Each of the 9 crystals of space group Pm-3 that contain molybdenum in the table was calculated with MACE-MPA-0 in MACE, and the columns give the mean nearest-neighbour distance and density that came out.

| crystal | mean nearest-neighbour distance (Å) | density (g/cm³) |
|---|---|---|
| PtIrMo6 | 2.549 | 12.897 |
| AlGaMo6 | 2.551 | 9.083 |
| AlPtMo6 | 2.537 | 10.569 |
| AlCoMo6 | 2.528 | 9.168 |
| CuPtMo6 | 2.534 | 11.212 |
| CoCuMo6 | 2.511 | 9.709 |
| CoPtMo6 | 2.498 | 11.301 |
| RhIrMo6 | 2.548 | 11.792 |
| Mo6SiAs | 2.532 | 9.320 |

The mean nearest-neighbour distance does not follow the density in any clear way across these crystals. The 4 crystals that contain platinum have a mean density of 11.495 g/cm³, the others one of 9.814 g/cm³. Sorted from the highest density to the lowest density, the list starts with PtIrMo6 at 12.897 g/cm³ and ends with AlGaMo6 at 9.083 g/cm³.